Table of lattice parameter a, formation energy and density for crystals of space group C2/m that contain oxygen

This entry holds the lattice parameter a, formation energy and density of 6 crystals of space group C2/m that contain oxygen, as calculated with revPBE+D3 in SIESTA.

\begin{tabular}{lrrr}
\hline
crystal & a (Å) & formation energy (eV/atom) & density (g/cm³) \\
\hline
Al4GeO8 & 11.68 & -2.70 & 3.91 \\
Ga2O3 & 12.41 & -1.82 & 5.70 \\
Al2O3 & 11.85 & -2.97 & 3.58 \\
In4GeO8 & 12.89 & -1.51 & 6.16 \\
AlGaO3 & 12.12 & -2.41 & 4.78 \\
Ga4GeO8 & 12.26 & -1.81 & 5.40 \\
\hline
\end{tabular}

On the whole, the density rises with the lattice parameter a: where the lattice parameter a is larger, the density is mostly higher too. Compare Al2O3 and Al4GeO8: lattice parameter an 11.85 Å and 11.68 Å, density 3.58 g/cm³ and 3.91 g/cm³. Here the crystal with the larger lattice parameter a has the lower density, against the trend.